Crystals of space group P-6m2 that contain germanium compared by mean nearest-neighbour distance, density and maximum zone-centre phonon frequency without LO shift

For 8 crystals of space group P-6m2 that contain germanium, we calculated mean nearest-neighbour distance, density and maximum zone-centre phonon frequency without LO shift with PET-OMat-S, using UPET. The results are given in the following table.

```
crystal      mean nearest-neighbour distance (Å)  density (g/cm³)  max. phonon at Γ, no LO shift (cm⁻¹)
Ge3Pb                                     2.5583              6.2                                246.38
Pt4SiGe                                   2.5455             15.6                                328.89
Ru4SiGe                                   2.5016             10.1                                304.19
Ti2Co2SiGe                                2.4945              6.3                                402.12
ZrCo6PtGe5                                2.4673              9.5                                346.20
TiCo6Si2Ge4                               2.4112              7.6                                434.64
Co5Ni2SiGe3                               2.3336              8.2                                382.60
MgGeN2                                    2.0470              4.6                                620.89
```

At the upper end of the maximum zone-centre phonon frequency without LO shift column stands MgGeN2 with 620.89 cm⁻¹. At the lower end stands Ge3Pb with 246.38 cm⁻¹. There is a general tendency for the mean nearest-neighbour distance to be smaller in crystals whose maximum zone-centre phonon frequency without LO shift is higher. Against this trend, Pt4SiGe has a higher maximum zone-centre phonon frequency without LO shift than Ru4SiGe (328.89 cm⁻¹ versus 304.19 cm⁻¹), and still the mean nearest-neighbour distance of Pt4SiGe is larger: 2.5455 Å against 2.5016 Å.